# Computed work function and density of states near the Fermi level of films with (110) faces

This table holds the work function and density of states near the Fermi level that I calculated for 19 films with (110) faces. The calculations were done with PBEsol in Quantum ESPRESSO. The geometries had been relaxed with PBE before I ran these calculations.

| crystal | crystal structure | film | work function (eV) | DOS within 0.2 eV of the Fermi level (states/eV per atom) |
|---|---|---|---|---|
| MoAsP(110) | Cmc2_1 | 12.4 Å | 5.00 | 0.51 |
| IrTe2(110) | C2/m | 9.3 Å | 4.97 | 0.55 |
| AlCo(110) | – | 10 Å, Al at the surface | 4.96 | 0.59 |
| Pd(110) | – | 12 Å, Pd at the surface | 4.95 | 2.33 |
| TaReSi4(110) | C2/m | 9.0 Å | 4.93 | 0.42 |
| InP(110) | rock salt | 7.8 Å | 4.90 | 0.36 |
| V(110) | bcc | 12.7 Å | 4.85 | 1.69 |
| AlNi(110) | CsCl type | 16.4 Å | 4.84 | 0.50 |
| Ni4Mo(110) | I4/m | 4.1 Å | 4.72 | 1.42 |
| NiSi(110) | Pnma | 8.4 Å | 4.68 | 0.34 |
| Al6Co(110) | Immm | 11.3 Å | 4.30 | 0.46 |
| Hf2CuPt(110) | – | 9 Å, Cu at the surface | 4.11 | 0.94 |
| In(110) | bcc | 5.4 Å | 4.09 | 0.65 |
| V2CN(110) | P4/mmm | 6.2 Å | 4.08 | 0.90 |
| TiC(110) | rock salt | 12.3 Å | 3.98 | 0.36 |
| NaBi(110) | P4/mmm | 12.2 Å | 3.56 | 0.60 |
| TiN(110) | rock salt | 9.0 Å | 3.16 | 0.40 |
| ZrN(110) | rock salt | 9.8 Å | 2.85 | 0.36 |
| K(110) | bcc | 14.9 Å | 2.40 | 0.90 |

The largest value of work function in this set, 5.00 eV, is that of MoAsP(110). The smallest, 2.40 eV, is that of K(110). The work function and the density of states near the Fermi level do not appear to be related in any clear way here.